**Crystals of space group P4mm: minimum optical phonon frequency, shear modulus, elastic constant C11 and elastic constant C33**

We calculated the minimum optical phonon frequency, shear modulus, elastic constant C11 and elastic constant C33 of 9 crystals of space group P4mm. The method was PET-OMat-S, and the program was UPET.

| crystal | min. optical phonon at Γ (cm⁻¹) | shear modulus (GPa) | C11 (GPa) | C33 (GPa) |
|---|---|---|---|---|
| VCr2WN2 | 128.76 | 155.30 | 497.1 | 528.6 |
| TaCr2WN2 | 98.03 | 146.78 | 509.1 | 513.9 |
| NbCr2WN2 | 113.73 | 136.15 | 482.7 | 504.4 |
| Ti2Ta2NiRu5 | 51.97 | 92.27 | 321.2 | 381.8 |
| NbWSi3Ge | 129.99 | 127.80 | 282.0 | 376.8 |
| NbAlRhW | 89.23 | 16.17 | 202.9 | 289.9 |
| TaFeNiPt | 93.52 | 76.56 | 310.4 | 251.1 |
| MnFe2Ni5Pt2 | 48.09 | 71.40 | 297.1 | 227.6 |
| LaCeSb2Te2 | 53.40 | 31.90 | 95.8 | 82.8 |

Of all crystals listed, NbWSi3Ge has the highest minimum optical phonon frequency (129.99 cm⁻¹). MnFe2Ni5Pt2 has the lowest minimum optical phonon frequency (48.09 cm⁻¹). The shear modulus generally increases with the minimum optical phonon frequency. This holds for most, though not necessarily all, of the crystals. The trend does not hold for NbWSi3Ge and TaCr2WN2. NbWSi3Ge has a higher minimum optical phonon frequency than TaCr2WN2 (129.99 cm⁻¹ and 98.03 cm⁻¹). Its shear modulus of 127.80 GPa is still lower than the 146.78 GPa of TaCr2WN2. Another exception is found for NbAlRhW and Ti2Ta2NiRu5. The minimum optical phonon frequency of NbAlRhW is higher, at 89.23 cm⁻¹ compared with 51.97 cm⁻¹ for Ti2Ta2NiRu5. Yet the shear modulus of NbAlRhW is lower, at 16.17 GPa compared with 92.27 GPa. The 5 crystals that contain tungsten have a mean minimum optical phonon frequency of 111.95 cm⁻¹. For the others, the mean is 61.74 cm⁻¹. For VCr2WN2 128.76 cm⁻¹, NbCr2WN2 113.73 cm⁻¹, TaCr2WN2 98.03 cm⁻¹, the minimum optical phonon frequency decreases monotonically. The only change along the series is one element descending its group. The calculations do not establish that each crystal can be made. Some of the crystals exist only on paper.